## Computed values of volume per atom and maximum atomic spin moment for crystals that contain silicon

For 14 crystals that contain silicon, the volume per atom and maximum atomic spin moment were obtained from PBE calculations carried out with VASP, and the results are collected in the following table.

```
crystal,volume per atom (Å³),max. spin moment of an atom (μB)
Mn6Ni16Si7 (Fm-3m),11.7,3.5
Y2Fe3SiGe (Pmma),17.5,2.2
Nb8Cr2Si3Sn3 (Fmm2),17.3,2.1
CrCo4Si2 (Pnma),10.9,1.9
Cr2Al3Si (Fd-3m),14.3,1.7
ZrMnSi2 (Immm),14.6,1.6
ZrTa2Mn3Si6 (Immm),13.8,1.5
Ba3MnSi3 (Cmce),31.6,0.5
Cr5SiB2 (I4/mcm),10.1,0.0
Lu2NiSi3 (Pnnm),17.3,0.0
V6Ga2Si3 (Ibam),13.6,0.0
Sc2Co3Si (P6_3/mmc),13.6,0.0
V3Ni2Si3 (Cmcm),12.7,0.0
Ni3Si3Ge2As6 (I-43m),18.2,0.0
```

No clear relation between the maximum atomic spin moment and the volume per atom appears in this table.